So far, 8 crystals of three elements have been calculated with LDA in SIESTA 5.4.2, and their volume per atom, effective hole mass and band gap are listed in the table. As for the mean atomic mass, it is given by the formula rather than computed.

```
crystal  structure  volume per atom (Å³)  hole mass (mₑ)  band gap (eV)  mean atomic mass (u)
Cd2TeSe      P-4m2                  30.2             0.1          0.470                   108
CaP2C         R-3m                  25.3             0.2          0.508                    29
GaIn5P6       P3m1                  24.1             0.2          0.450                    69
Cd4TeS3         Cm                  26.3             0.2          0.424                    84
LiPO2         P3m1                  11.6             0.5          1.331                    17
ZrGe3O8      P-4m2                   9.9             1.3          1.138                    36
HfGeO4        Cmmm                  10.8             1.6          1.409                    53
In3BiO6         R3                  13.4             2.2          1.711                    65
```

Where the effective hole mass is larger, the band gap is usually larger too. The trend does not hold for Cd4TeS3 and Cd2TeSe. Although Cd4TeS3 has the larger effective hole mass (0.2 mₑ against 0.1 mₑ), its band gap is smaller: 0.424 eV against 0.470 eV. Averaged over the 4 crystals that contain oxygen, the band gap is 1.397 eV, compared with 0.463 eV for all others.